Below are bulk modulus and density of states near the Fermi level of 11 crystals that contain germanium. They come from PBEsol calculations run in the unnamed code.

| crystal | structure | bulk modulus (GPa) | DOS within 0.2 eV of the Fermi level (states/eV per atom) |
|---|---|---|---|
| VWGe | I4mm | 223 | 0.91 |
| CoGe2 | rutile | 123 | 0.49 |
| WSiGe | Fdd2 | 209 | 0.38 |
| ZrTiSi3Ge | C2 | 139 | 0.35 |
| Ti2NbSi4Ge2 | C222 | 156 | 0.31 |
| GePb4 | R-3m | 34 | 0.29 |
| Ta2Si3Ge | P4mm | 184 | 0.27 |
| Pd6Si2Ge | P-6 | 189 | 0.21 |
| V2Ru3Ge2 | R3m | 231 | 0.19 |
| WMoSi2Ge2 | P4/mmm | 205 | 0.15 |
| MoSiGe | I4mm | 198 | 0.12 |

Knowing the density of states near the Fermi level of a crystal here says little about its bulk modulus.